## Calculated electron affinity, band gap and ionisation energy of films with (11-20) faces

The following table contains calculated electron affinity, band gap and ionisation energy for 15 films with (11-20) faces. The calculations were done with rev-vdW-DF2 in CP2K. Prior to these calculations, the crystal structures were relaxed with PBEsol.

```json
[
  {"crystal": "CaScTlN2(11-20)", "crystal structure": "R3m", "film": "6.8 Å", "electron affinity (eV)": 2.686, "band gap (eV)": 1.259, "ionisation energy (eV)": 3.94},
  {"crystal": "Pb3SeS2(11-20)", "crystal structure": "P-3m1", "film": "8.4 Å", "electron affinity (eV)": 3.427, "band gap (eV)": 1.166, "ionisation energy (eV)": 4.59},
  {"crystal": "Al3InSb3As(11-20)", "crystal structure": "R3m", "film": "17.3 Å", "electron affinity (eV)": 4.298, "band gap (eV)": 0.474, "ionisation energy (eV)": 4.77},
  {"crystal": "ZnSnSbAs(11-20)", "crystal structure": "R3m", "film": "4.3 Å", "electron affinity (eV)": 4.300, "band gap (eV)": 0.652, "ionisation energy (eV)": 4.95},
  {"crystal": "Al2SbAs(11-20)", "crystal structure": "P3m1", "film": "8.4 Å", "electron affinity (eV)": 3.829, "band gap (eV)": 1.325, "ionisation energy (eV)": 5.15},
  {"crystal": "In5As2P3(11-20)", "crystal structure": "R3m", "film": "8.4 Å", "electron affinity (eV)": 4.177, "band gap (eV)": 1.059, "ionisation energy (eV)": 5.24},
  {"crystal": "CdHgTeSe(11-20)", "crystal structure": "R3m", "film": "6.7 Å", "electron affinity (eV)": 4.416, "band gap (eV)": 0.874, "ionisation energy (eV)": 5.29},
  {"crystal": "MgSnN2(11-20)", "crystal structure": "P3m1", "film": "6.8 Å", "electron affinity (eV)": 4.935, "band gap (eV)": 0.504, "ionisation energy (eV)": 5.44},
  {"crystal": "Al2AsP(11-20)", "crystal structure": "R3m", "film": "5.9 Å", "electron affinity (eV)": 5.299, "band gap (eV)": 0.312, "ionisation energy (eV)": 5.61},
  {"crystal": "Al2GaAs2P(11-20)", "crystal structure": "P3m1", "film": "4.0 Å", "electron affinity (eV)": 3.878, "band gap (eV)": 1.898, "ionisation energy (eV)": 5.78},
  {"crystal": "Zn3Hg2S5(11-20)", "crystal structure": "R3m", "film": "3.9 Å", "electron affinity (eV)": 3.954, "band gap (eV)": 1.993, "ionisation energy (eV)": 5.95},
  {"crystal": "Zn3CdHgS5(11-20)", "crystal structure": "R3m", "film": "7.8 Å", "electron affinity (eV)": 4.258, "band gap (eV)": 1.692, "ionisation energy (eV)": 5.95},
  {"crystal": "Cd2SeS(11-20)", "crystal structure": "R3m", "film": "4.2 Å", "electron affinity (eV)": 3.974, "band gap (eV)": 1.982, "ionisation energy (eV)": 5.96},
  {"crystal": "Ga3AlN4(11-20)", "crystal structure": "P3m1", "film": "6.3 Å", "electron affinity (eV)": 4.121, "band gap (eV)": 1.987, "ionisation energy (eV)": 6.11},
  {"crystal": "NaTaO3(11-20)", "crystal structure": "R3c", "film": "8.2 Å", "electron affinity (eV)": 3.857, "band gap (eV)": 2.916, "ionisation energy (eV)": 6.77}
]
```

In this set, the band gap is largest for NaTaO3(11-20) and smallest for Al2AsP(11-20). There is a general tendency for the ionisation energy to be higher when the band gap is larger.

This does not hold for CaScTlN2(11-20) and Al2AsP(11-20). Although the band gap of CaScTlN2(11-20) is larger (1.259 eV compared with 0.312 eV), its ionisation energy of 3.94 eV is lower than the 5.61 eV of Al2AsP(11-20). Of the crystals in the table, 3 contain antimony. Their mean band gap is 0.817 eV, while that of the others is 1.470 eV.